**Band gap, mean nearest-neighbour distance and density in crystals that contain zinc**

This table covers 11 crystals that contain zinc. Its columns hold the band gap, mean nearest-neighbour distance and density, which we obtain from vdW-DF3-opt1 calculations in Quantum ESPRESSO. The formula gives the mean atomic mass directly, independent of the calculations.

```json
[
  {"crystal": "ZnTe", "structure": "wurtzite", "band gap (eV)": 1.19, "mean nearest-neighbour distance (Å)": 2.634, "density (g/cm³)": 5.7, "mean atomic mass (u)": 96.5},
  {"crystal": "ZnSe", "structure": "P6_222", "band gap (eV)": 0.52, "mean nearest-neighbour distance (Å)": 2.482, "density (g/cm³)": 5.9, "mean atomic mass (u)": 72.2},
  {"crystal": "ZnSe", "structure": "wurtzite", "band gap (eV)": 1.29, "mean nearest-neighbour distance (Å)": 2.434, "density (g/cm³)": 5.4, "mean atomic mass (u)": 72.2},
  {"crystal": "ZnHg3S4", "structure": "P-43m", "band gap (eV)": 0.00, "mean nearest-neighbour distance (Å)": 2.422, "density (g/cm³)": 6.9, "mean atomic mass (u)": 99.4},
  {"crystal": "ZnCd3S4", "structure": "P-43m", "band gap (eV)": 1.10, "mean nearest-neighbour distance (Å)": 2.414, "density (g/cm³)": 4.7, "mean atomic mass (u)": 66.4},
  {"crystal": "ZnS", "structure": "P6_3mc", "band gap (eV)": 2.04, "mean nearest-neighbour distance (Å)": 2.322, "density (g/cm³)": 4.2, "mean atomic mass (u)": 48.7},
  {"crystal": "Zn2InCuS4", "structure": "I-42m", "band gap (eV)": 0.71, "mean nearest-neighbour distance (Å)": 2.319, "density (g/cm³)": 4.5, "mean atomic mass (u)": 54.7},
  {"crystal": "ZnCu3S4", "structure": "P-43m", "band gap (eV)": 0.00, "mean nearest-neighbour distance (Å)": 2.241, "density (g/cm³)": 4.6, "mean atomic mass (u)": 48.0},
  {"crystal": "BaZnO2", "structure": "R-3m", "band gap (eV)": 2.43, "mean nearest-neighbour distance (Å)": 1.978, "density (g/cm³)": 4.5, "mean atomic mass (u)": 58.7},
  {"crystal": "SrZnO2", "structure": "R-3m", "band gap (eV)": 2.39, "mean nearest-neighbour distance (Å)": 1.935, "density (g/cm³)": 4.2, "mean atomic mass (u)": 46.2},
  {"crystal": "ZnGaNO", "structure": "Pmc2_1", "band gap (eV)": 1.19, "mean nearest-neighbour distance (Å)": 1.921, "density (g/cm³)": 5.9, "mean atomic mass (u)": 41.3}
]
```

ZnTe has the largest mean nearest-neighbour distance in the table, 2.634 Å, and ZnGaNO has the smallest mean nearest-neighbour distance, 1.921 Å. The mean atomic mass and the mean nearest-neighbour distance mostly go up together in this table. The tendency fails for ZnHg3S4 against ZnSe (P6_222): the mean atomic mass of ZnHg3S4 is higher (99.4 u versus 72.2 u), and still its mean nearest-neighbour distance is smaller (2.422 Å versus 2.482 Å).